### Calculated net spin moment per atom and volume per atom for a set of crystals that contain copper

Below are PBE+U values of net spin moment per atom and volume per atom for 12 crystals that contain copper, obtained with VASP.

```
crystal             net moment per atom (μB)  volume per atom (Å³)
Cs2FeCuF6 (P-3m1)                      0.500                 19.37
CdCoCuF6 (P-31c)                       0.444                 13.27
Li2MnCu2O4 (Cmcm)                      0.333                 10.79
Na2CrCuF6 (Pnnm)                       0.300                 13.97
KCoCuF5 (Imma)                         0.250                 14.92
Mg2V2CuO8 (P2_1/c)                     0.077                 11.60
LiNi2Cu3F12 (Cmmm)                     0.065                 11.52
Sr2Fe2CuO5 (Immm)                      0.000                 13.35
K2MnCuF6 (P4mm)                        0.000                 14.53
NaVCu2F7 (C2/m)                        0.000                 13.52
VFe2Cu3O6 (P-3m1)                      0.000                 11.87
Fe2CuSb2O8 (P-1)                       0.000                 13.05
```

The volume per atom appears unrelated to the net spin moment per atom within this set.

Calculations of this kind cannot confirm that every crystal here can be made. Some exist only on paper.